The table below lists the density of states near the Fermi level and net spin moment per atom of 13 films with (110) faces, all calculated with PBE in VASP. The geometries entering these calculations come from an earlier relaxation with PBEsol.

```
crystal       crystal structure                    film  DOS within 0.2 eV of the Fermi level (states/eV per atom)  net moment per atom (μB)
FePt(110)                P4/mmm                   9.5 Å                                                      0.876                     1.669
FeCo(110)             CsCl type                   7.9 Å                                                      0.669                     2.223
MnCo2Si(110)            Heusler                   3.9 Å                                                      0.872                     1.138
Mn2NiPd(110)                  –  8 Å, Mn at the surface                                                      0.555                     2.178
Fe2CoNi(110)                  –  8 Å, Ni at the surface                                                      0.902                     2.037
GaFe3(110)                    –  8 Å, Fe at the surface                                                      0.924                     1.683
Fe2PdPt(110)               Pmmm                   4.3 Å                                                      0.861                     1.718
FeRu2Sn(110)            Heusler                   8.7 Å                                                      1.016                     0.917
NiCu(110)                P4/mmm                   7.0 Å                                                      1.109                     0.277
Fe(110)                     bcc                  13.8 Å                                                      1.047                     2.256
AlFeCo2(110)            Heusler                   6.0 Å                                                      0.809                     1.209
NbVO4(110)               I4_1md                   9.4 Å                                                      0.396                     0.333
FeCo2Si(110)            Heusler                   7.8 Å                                                      0.602                     1.247
```

The net spin moment per atom ranges from 0.277 μB for NiCu(110) to 2.256 μB for Fe(110). No clear trend links the density of states near the Fermi level to the net spin moment per atom among the entries listed. Among the entries, 9 crystals contain iron. Their net spin moment per atom averages 1.662 μB, while the others average 0.981 μB.